### Calculated work function and density of states near the Fermi level for sheets that contain sulfur

For 8 sheets that contain sulfur, the work function and density of states near the Fermi level given here were computed at the PBEsol level using VASP. All calculations start from structures relaxed with PBE+D3(BJ).

\begin{tabular}{lrrr}
\hline
crystal & form & work function (eV) & DOS within 0.2 eV of the Fermi level (states/eV per atom) \\
\hline
TiMoS4 & 2 layers & 6.18 & 0.6 \\
GeSeS & 4 layers & 5.71 & 0.1 \\
MoSnSe2S2 & 2 layers & 5.64 & 0.4 \\
NbSnSe2S2 & 3 layers & 5.47 & 0.4 \\
NbS2 & 3 layers & 5.40 & 0.6 \\
ZrHfTaS6 & 2 layers & 5.30 & 0.3 \\
TaS2 & 3 layers & 5.12 & 0.5 \\
ReW2MoS8 & single layer & 4.06 & 0.5 \\
\hline
\end{tabular}

The density of states near the Fermi level and the work function appear to be unrelated for the crystals considered here. The largest work function in the table belongs to TiMoS4 (6.18 eV), and the smallest to ReW2MoS8 (4.06 eV).